The table lists the surface energy and mean nearest-neighbour distance of 9 films with (010) faces. All values were calculated with SevenNet-l3i5 in SevenNet.

| crystal | crystal structure | film | surface energy (J/m²) | mean nearest-neighbour distance (Å) |
|---|---|---|---|---|
| TiTaO4(010) | Cmmm | 6.7 Å | 0.52 | 1.95 |
| Mo2C(010) | Pbcn | 6.1 Å | 2.90 | 2.05 |
| TaNb2C3(010) | Immm | 4.5 Å | 1.48 | 2.13 |
| Al2In3As3P2(010) | Cm | 4.1 Å | 0.50 | 2.44 |
| CuW(010) | Cmme | 8.2 Å | 2.60 | 2.53 |
| ZrPtSi(010) | Pnma | 3.9 Å | 1.77 | 2.55 |
| Cu2PdPt(010) | C2/m | 4.1 Å | 1.80 | 2.57 |
| NbW2Mo2(010) | Cm | 9.0 Å | 2.76 | 2.69 |
| Al3Ga2(010) | C2/m | 10.3 Å | 0.53 | 2.76 |

The highest surface energy belongs to Mo2C(010). The lowest surface energy belongs to Al2In3As3P2(010). No clear link between the surface energy and the mean nearest-neighbour distance appears in this table. In surface energy, TiTaO4(010) and Al3Ga2(010) hardly differ (0.52 J/m² and 0.53 J/m²). In mean nearest-neighbour distance they differ clearly (1.95 Å and 2.76 Å).